The following table gives the density, Debye temperature and bulk modulus of 16 crystals of four elements, as calculated in SevenNet 0.13.0 with SevenNet-l3i5.

| crystal | structure | density (g/cm³) | elastic Debye temperature (K) | bulk modulus (GPa) |
|---|---|---|---|---|
| Na3CaLuSe4 | P-43m | 3.609 | 188 | 31 |
| AlInFe2Co4 | P4/nmm | 8.138 | 386 | 199 |
| TiCo2IrSi4 | Pm | 7.647 | 355 | 125 |
| Ca2SnTeO6 | C2/m | 5.110 | 454 | 134 |
| BaSrNF | R3m | 4.973 | 273 | 43 |
| TiTaSi2Ge2 | F222 | 7.693 | 424 | 153 |
| CaZrNi2Sb2 | R3m | 6.592 | 277 | 86 |
| Zn2CdHg3Se6 | P3m1 | 6.450 | 164 | 46 |
| Ba2TaAlO6 | Fm-3m | 7.349 | 492 | 164 |
| Zn2Hg3Se2S3 | R3m | 6.383 | 180 | 52 |
| SiGePb2O8 | Pmmm | 7.650 | 455 | 151 |
| Zn2Be2TeSe3 | Pmm2 | 4.855 | 288 | 60 |
| Ti2FeNiO6 | R3 | 4.789 | 446 | 168 |
| Sc3AlCu2O8 | R-3m | 4.287 | 470 | 128 |
| TiTaV2C4 | P2/m | 7.956 | 696 | 292 |
| Sr4Li4Al3Sn | P3m1 | 2.823 | 232 | 23 |

The density and the bulk modulus mostly move in the same direction. A crystal with a higher density usually also has a higher bulk modulus. One exception: TiCo2IrSi4 has a higher density than Ti2FeNiO6 (7.647 g/cm³ against 4.789 g/cm³), while the bulk modulus of TiCo2IrSi4 is lower (125 GPa against 168 GPa). Taking the 3 crystals that contain tantalum as one group, their mean density is 7.666 g/cm³. The remaining crystals have a mean of 5.639 g/cm³.